# The electron affinity and minimum direct gap of films that contain gallium from calculations

Below, the table shows the electron affinity and minimum direct gap of 8 films that contain gallium, as we calculate them with HSE06@PBE in GPAW. The crystal structures come from an earlier relaxation with r2SCAN.

<table>
<tr><th>crystal</th><th>crystal structure</th><th>film</th><th>electron affinity (eV)</th><th>minimum direct gap (eV)</th></tr>
<tr><td>AlGa2Sb3(100)</td><td>Imm2</td><td>8.7 Å</td><td>3.685</td><td>1.34</td></tr>
<tr><td>YGaIn2N4(010)</td><td>Cm</td><td>7.1 Å</td><td>3.377</td><td>1.87</td></tr>
<tr><td>Al2GaB3N6(10-10)</td><td>P31m</td><td>12.8 Å</td><td>2.094</td><td>3.73</td></tr>
<tr><td>Ga2InAsP2(010)</td><td>Cm</td><td>6.0 Å</td><td>4.516</td><td>1.59</td></tr>
<tr><td>GaAs(10-10)</td><td>wurtzite</td><td>6.9 Å</td><td>3.570</td><td>1.85</td></tr>
<tr><td>GaInP2(11-20)</td><td>R3m</td><td>4.0 Å</td><td>3.389</td><td>2.79</td></tr>
<tr><td>AlGa2N3(100)</td><td>Imm2</td><td>7.9 Å</td><td>3.433</td><td>3.20</td></tr>
<tr><td>Al2GaAs3(010)</td><td>Imm2</td><td>18.3 Å</td><td>3.929</td><td>2.22</td></tr>
</table>

Crystals with a larger electron affinity tend to have a smaller minimum direct gap. The trend breaks for AlGa2N3(100) and YGaIn2N4(010). Although the electron affinity of AlGa2N3(100) is larger (3.433 eV, compared with 3.377 eV for YGaIn2N4(010)), the minimum direct gap of AlGa2N3(100) is larger (3.20 eV, compared with 1.87 eV).

Taking the 3 crystals that contain nitrogen as one group, we obtain a mean electron affinity of 2.968 eV. The other crystals give 3.818 eV. The largest electron affinity we find is that of Ga2InAsP2(010), 4.516 eV, and the smallest electron affinity is that of Al2GaB3N6(10-10), 2.094 eV. The electron affinity is almost the same for YGaIn2N4(010) (3.377 eV) and AlGa2N3(100) (3.433 eV). Their minimum direct gaps, 1.87 eV and 3.20 eV, are clearly different.